# Calculated change in volume per atom and density of states near the Fermi level for point defects in crystals that contain nitrogen

We report the change in volume per atom and density of states near the Fermi level of 13 point defects in crystals that contain nitrogen. All values were computed with r2SCAN in the unnamed plane-wave code.

```
crystal     crystal structure                      defect  change in volume (%)  DOS within 0.4 eV of the Fermi level (states/eV per atom)
Ta2W2CN3                 Cmm2  Hf-doped, cell of 32 atoms                  0.89                                                        0.1
Y4HfN5                   I4/m   S-doped, cell of 30 atoms                  3.11                                                        0.2
WN                    WC type                    12.5% Sb                 11.68                                                        0.2
Hf3CN2                   C2/c   F-doped, cell of 36 atoms                  1.00                                                        0.2
Ti4C3N                  Pm-3m   F-doped, cell of 32 atoms                  1.25                                                        0.2
ZrHf2CN2                 P3m1  Mo-doped, cell of 24 atoms                 -1.13                                                        0.3
HfN                 rock salt  Mn-doped, cell of 32 atoms                 -0.36                                                        0.3
ZrHf2Ti2N5               C2/m  Sn-doped, cell of 30 atoms                  2.13                                                        0.3
Sc5N4                    R-3m                       25% P                 11.70                                                        0.3
MoN                  P6_3/mmc                    6.25% Lu                  1.55                                                        0.4
NbN                   WC type                      25% Zn                 -1.26                                                        0.4
BaN2                     C2/c  Se-doped, cell of 24 atoms                  5.24                                                        0.5
Y8C3N                    R-3m                    12.5% Hf                 -4.23                                                        0.7
```

The table gives no clear link between the density of states near the Fermi level and the change in volume per atom. At 11.70 %, Sc5N4 with 25% P shows the largest change in volume per atom of the set. Y8C3N with 12.5% Hf shows the smallest, with -4.23 %. We separate the 5 crystals that contain carbon from the rest. Their mean change in volume per atom is -0.44 %, against 4.22 % for the others.